Computed band gaps: crystals that contain phosphorus

For this exercise we took 10 crystals that contain phosphorus and calculated their band gaps with MS2, using GPAW. The results are in the table. The structures used here came from an earlier relaxation with LDA. The column with the mean atomic mass was taken from the formulas, not from the calculations.

```
crystal             band gap (eV)  mean atomic mass (u)
AlB3P4 (P-43m)               1.35                    23
AlP (wurtzite)               2.37                    29
AlGa2P3 (P3m1)               1.85                    43
Ga3AsP2 (P3m1)               1.57                    58
Ga3AsP2 (I-4m2)              1.67                    58
GaBSbP (P3m1)                0.95                    58
GaInB2Sb2P2 (P3m1)           0.49                    64
InBSbP (P3m1)                0.52                    70
GaInAsP (P3m1)               0.88                    73
In3AsP2 (I-4m2)              0.81                    80
```

Looking down the band gap column, we found the largest value for AlP (2.37 eV) and the smallest for GaInB2Sb2P2 (0.49 eV). When we sorted the crystals by band gap, the mean atomic mass mostly went the other way: where the band gap was larger, the mean atomic mass was usually lower. The trend did not hold for every pair. AlGa2P3 had the larger band gap (1.85 eV against 1.35 eV), yet its mean atomic mass (43 u) was higher than that of AlB3P4 (23 u). The 4 crystals that contain indium had a mean band gap of 0.68 eV. For the other crystals the mean was 1.63 eV.